For 10 point defects in crystals that contain nitrogen, the outward shift of the neighbours, maximum shift of a host atom and defect formation energy were calculated with MACE-MPA-0, using MACE 0.3.16, and the results are collected in the table.

| crystal | crystal structure | defect | mean outward shift of neighbours (Å) | max. shift of a host atom (Å) | defect formation energy (eV) |
|---|---|---|---|---|---|
| Si3Ge3N8 | Imm2 | Si vacancy (6-fold site), cell of 27 atoms | 0.40 | 0.663 | 9.1 |
| Sc3AlN4 | Pm-3m | Sc vacancy, cell of 31 atoms | 0.08 | 0.117 | 8.4 |
| Sc3InN4 | I4/mmm | Sc vacancy (site 1 of 2), cell of 31 atoms | 0.13 | 0.163 | 7.6 |
| MgSiN2 | I-42d | Si-on-N antisite, cell of 32 atoms | 0.25 | 0.426 | 7.0 |
| ScAlN2 | R-3m | Al vacancy, cell of 27 atoms | 0.16 | 0.165 | 6.1 |
| YSc2In2N5 | C2/m | In-on-Sc antisite, cell of 30 atoms | 0.05 | 0.073 | 4.4 |
| Zr2Hf3N5 | Immm | N vacancy (site 3 of 3), cell of 29 atoms | 0.03 | 0.079 | 2.9 |
| Y2Sc3N5 | C2/m | N vacancy (site 3 of 3), cell of 29 atoms | 0.13 | 0.182 | 2.8 |
| YIn2N3 | P-3m1 | N vacancy (next to 6 In), cell of 23 atoms | 0.02 | 0.064 | 0.8 |
| ZrTiN2 | R-3m | Ti-on-Zr antisite, cell of 32 atoms | -0.07 | 0.072 | 0.1 |

Crystals with a larger outward shift of the neighbours tend to have a larger maximum shift of a host atom as well. The Al vacancy in ScAlN2 and the N vacancy in Y2Sc3N5 go against this tendency: the Al vacancy in ScAlN2 has the larger outward shift of the neighbours (0.16 Å against 0.13 Å), yet its maximum shift of a host atom is smaller, 0.165 Å against 0.182 Å. No crystal here exceeds the Si vacancy in Si3Ge3N8 in maximum shift of a host atom, which reaches 0.663 Å, and none falls below the N vacancy in YIn2N3, which comes to 0.064 Å.

The energies listed are for neutral defects, where atoms are exchanged with the pure elements.